**Minimum direct gap, mean nearest-neighbour distance and density of crystals that contain indium**

For 11 crystals that contain indium we calculated minimum direct gap, mean nearest-neighbour distance and density with PBE+D4, using CP2K, and collected the results in the table.

```
crystal            minimum direct gap (eV)  mean nearest-neighbour distance (Å)  density (g/cm³)
AlGa6InN8 (P-42m)                    1.495                                 1.95              5.9
GaInO3 (C2/m)                        1.487                                 1.92              6.1
AlGa2In3P6 (P31m)                    0.953                                 2.41              4.2
ZnIn2Se4 (I-4)                       0.938                                 2.52              5.4
ZnIn2Se4 (I-42m)                     0.823                                 2.53              5.4
InS (R3m)                            0.608                                 2.54              4.7
InSe (P6_3/mmc)                      0.340                                 2.67              5.4
GaInTeSe (R3m)                       0.274                                 2.65              5.5
In2TeSe (Cm)                         0.196                                 2.74              5.6
GaInTe2 (P-6m2)                      0.186                                 2.70              5.6
AlGa2InAs4 (R3m)                     0.168                                 2.48              5.0
```

In2TeSe tops the table in mean nearest-neighbour distance with 2.74 Å, while GaInO3 comes last with 1.92 Å. There is a tendency for the minimum direct gap to be smaller in crystals whose mean nearest-neighbour distance is larger. The tendency does not hold for InSe and AlGa2InAs4. The mean nearest-neighbour distance of InSe is larger, at 2.67 Å against 2.48 Å, but its minimum direct gap is larger: 0.340 eV against 0.168 eV.